## Comparing films with (11-20) faces that contain silicon by band gap, ionisation energy and electron affinity

Using PBE in GPAW, we calculated the band gap, ionisation energy and electron affinity of 7 films with (11-20) faces that contain silicon, and the results are collected in the table below. The crystal structures had already been relaxed with PBEsol before these calculations were made.

| crystal | crystal structure | film | band gap (eV) | ionisation energy (eV) | electron affinity (eV) |
|---|---|---|---|---|---|
| Mg5Si5Sb2As8(11-20) | – | 10 Å, Sb at the surface | 0.32 | 4.5 | 4.212 |
| Si5Sn(11-20) | P3m1 | 7.9 Å, H-capped | 1.26 | 4.6 | 3.349 |
| MgSiAs2(11-20) | – | 10 Å, As at the surface | 0.43 | 4.7 | 4.230 |
| Zn5Si5Se2C5S3(11-20) | – | 8 Å, Se at the surface | 0.82 | 4.7 | 3.885 |
| Si(11-20) | P6_3/mmc | 9.6 Å, H-capped | 1.33 | 4.8 | 3.433 |
| ZnSiN2(11-20) | P3m1 | 9.1 Å | 1.12 | 5.1 | 3.995 |
| Si3Ge(11-20) | P3m1 | 3.9 Å, H-capped | 3.04 | 5.5 | 2.466 |

Where the band gap is larger, the electron affinity is usually smaller. One pair that breaks the pattern is MgSiAs2(11-20) and Mg5Si5Sb2As8(11-20). Although MgSiAs2(11-20) has a larger band gap (0.43 eV, compared with 0.32 eV for Mg5Si5Sb2As8(11-20)), its electron affinity is larger (4.230 eV, compared with 4.212 eV). The electron affinity spans the range from 2.466 eV for Si3Ge(11-20) to 4.230 eV for MgSiAs2(11-20).